**Calculated values of effective hole mass and minimum direct gap for crystals of four elements**

We report the effective hole mass and minimum direct gap of 10 crystals of four elements. Each value was calculated with RPBE, as implemented in Quantum ESPRESSO 7.5. The crystal structures had been relaxed with PBEsol before these calculations.

```
crystal               hole mass (mₑ)  minimum direct gap (eV)
Cs2LiBiBr6 (Fm-3m)             1.480                     3.39
K3Mo2BrO7 (P6_3/mmc)           7.702                     3.16
Li2TaNbO6 (R-3)                1.787                     3.10
MgAlInO4 (R3m)                 2.620                     3.05
K3Mo2IO7 (P6_3/mmc)            5.997                     2.86
ZrTiGe2O6 (I4mm)               0.668                     2.73
YV2BiO8 (I-4)                  1.550                     2.53
TiHgB2O6 (R-3)                 0.981                     2.52
Al2Ga2InP5 (R3m)               0.332                     1.36
Zn3HgSeS3 (P3m1)               0.386                     1.02
```

The effective hole mass spans from 0.332 mₑ for Al2Ga2InP5 to 7.702 mₑ for K3Mo2BrO7. Where the effective hole mass is larger, the minimum direct gap is usually larger too. Compared with Cs2LiBiBr6, K3Mo2IO7 has a larger effective hole mass (5.997 mₑ against 1.480 mₑ) but a smaller minimum direct gap (2.86 eV against 3.39 eV), contrary to the trend. Separating the 7 crystals that contain oxygen from the rest gives a mean effective hole mass of 3.044 mₑ for this group and 0.733 mₑ for the remainder.